**Crystals that contain zirconium: band gap and effective hole mass**

Using VASP with revTPSS, we computed the band gap and effective hole mass of 8 crystals that contain zirconium. The table summarizes the results. The structures had been relaxed beforehand with r2SCAN.

```
crystal            band gap (eV)  hole mass (mₑ)
BaZr2PbO6 (I-42m)           3.34             1.2
Sr3ZrHfO7 (I4mm)            3.43             1.4
ZrGeO4 (Pmmn)               1.32             1.4
ZrSiO4 (P321)               5.04             1.5
Zr3Si3N8 (R3)               2.49             1.8
Zr3HfO8 (C2/m)              3.75             1.9
ZrSi2GeO8 (I-42m)           3.58             2.0
Zr2InAgO6 (I-42m)           1.05             2.3
```

In this set, the effective hole mass is largest for Zr2InAgO6 (2.3 mₑ) and smallest for BaZr2PbO6 (1.2 mₑ). For these crystals, knowing the band gap says little about the effective hole mass.